This page collects calculated band gap and effective hole mass for 8 crystals of space group Cm. The calculations were carried out in GPAW 26.7.0 at the r2SCAN+D3(BJ) level. No calculation is needed for the mean atomic mass, which is given by the formula.

| crystal | mean atomic mass (u) | band gap (eV) | hole mass (mₑ) |
|---|---|---|---|
| Al2Ga4Se3S3 | 55 | 1.74 | 0.5 |
| Al6Se5S | 49 | 1.56 | 0.5 |
| Ga6Se5S | 70 | 1.56 | 0.3 |
| Ga6TeSe5 | 78 | 1.30 | 0.3 |
| GaIn3S4 | 68 | 1.28 | 0.4 |
| W4Se7S | 110 | 1.13 | 0.8 |
| W4TeSe4S3 | 106 | 0.97 | 0.8 |
| In6Se5S | 93 | 0.89 | 0.2 |

A steady fall in effective hole mass is seen down the group: Al6Se5S 0.5 mₑ, Ga6Se5S 0.3 mₑ, In6Se5S 0.2 mₑ. In this table, effective hole mass and mean atomic mass do not appear to be related in any clear way. Averaged over the 4 crystals that contain gallium, the effective hole mass is 0.4 mₑ. For the remaining crystals, the average is 0.6 mₑ.